This entry covers 9 point defects in crystals that contain platinum. Their maximum shift of a host atom and outward shift of the neighbours come from EAM calculations run in LAMMPS.

| crystal | crystal structure | defect | max. shift of a host atom (Å) | mean outward shift of neighbours (Å) |
|---|---|---|---|---|
| Co2NiPt | Pmmm | Ni-on-Co antisite, cell of 32 atoms | 0.005 | -0.002 |
| CoNiPt | I4mm | Ni-on-Co antisite, cell of 27 atoms | 0.006 | -0.002 |
| Fe3Ni5Pt4 | Cmmm | Fe-on-Ni antisite (next to 4 Fe, 6 Ni and 2 Pt), cell of 24 atoms | 0.011 | -0.002 |
| Fe6CoPt | R-3m | Fe vacancy (next to 3 Co, 10 Fe and 1 Pt), cell of 31 atoms | 0.095 | -0.023 |
| FeCo2Pt | Pmmm | Co-on-Pt antisite, cell of 32 atoms | 0.039 | -0.029 |
| Fe6PdPt | P4/mmm | Fe-on-Pd antisite, cell of 32 atoms | 0.047 | -0.040 |
| Fe6NiPt | Fm-3m | Pt vacancy, cell of 31 atoms | 0.041 | -0.041 |
| PdPt | P4/mmm | Pt vacancy, −0.5% biaxial strain in the (001) plane, cell of 31 atoms | 0.079 | -0.051 |
| FeNiPt2 | P4/mmm | Pt vacancy, cell of 31 atoms | 0.077 | -0.065 |

The outward shift of the neighbours mostly falls as the maximum shift of a host atom rises. The Fe vacancy in Fe6CoPt does not fit this tendency. Its maximum shift of a host atom is larger than that of the Pt vacancy in Fe6NiPt (0.095 Å against 0.041 Å), yet its outward shift of the neighbours is larger (-0.023 Å against -0.041 Å). On average, the outward shift of the neighbours comes to -0.014 Å for the 4 crystals that contain cobalt and to -0.040 Å for the remaining ones.